Calculated change in volume per atom and distance to the site's neighbours of point defects in crystals that contain sulfur

The change in volume per atom and distance to the site's neighbours of 10 point defects in crystals that contain sulfur in this table come from LDA calculations in VASP 6.6.1.

| crystal | crystal structure | defect | change in volume (%) | mean distance to neighbours (Å) |
|---|---|---|---|---|
| Mg2TeS | P3m1 | 25% Br | -1.95 | 2.715 |
| Cd5Te4S | R3m | 25% Sb | -1.15 | 2.761 |
| TaPbS2 | P6_3/mmc | 6.25% O | -1.14 | 2.081 |
| Al2CS | R3m | N-doped, −2% biaxial strain in the (0001) plane, cell of 28 atoms | -0.56 | 1.961 |
| ZnAlInS4 | I-4 | Hg-doped, cell of 35 atoms | -0.37 | 2.500 |
| Sn4Se3S5 | P3m1 | 8.33% Bi | 0.53 | 2.813 |
| AlCuSeS | R3m | 14.3% Pt | 0.61 | 2.382 |
| ZnCdSeS | Cm | 12.5% Tl, +1.5% biaxial strain in the (11-20) plane | 0.68 | 2.730 |
| In2Cu2Se3S | C2 | 8.33% Cl | 0.75 | 2.600 |
| MgS | rock salt | Se-doped, cell of 32 atoms | 1.08 | 2.628 |

Distance to the site's neighbours ranges from 1.961 Å for N-doped Al2CS to 2.813 Å for Sn4Se3S5 with 8.33% Bi. In this table the change in volume per atom and the distance to the site's neighbours show no clear relation. For Cd5Te4S with 25% Sb and TaPbS2 with 6.25% O the change in volume per atom is close, -1.15 % and -1.14 %, while the distance to the site's neighbours is clearly apart, 2.761 Å and 2.081 Å.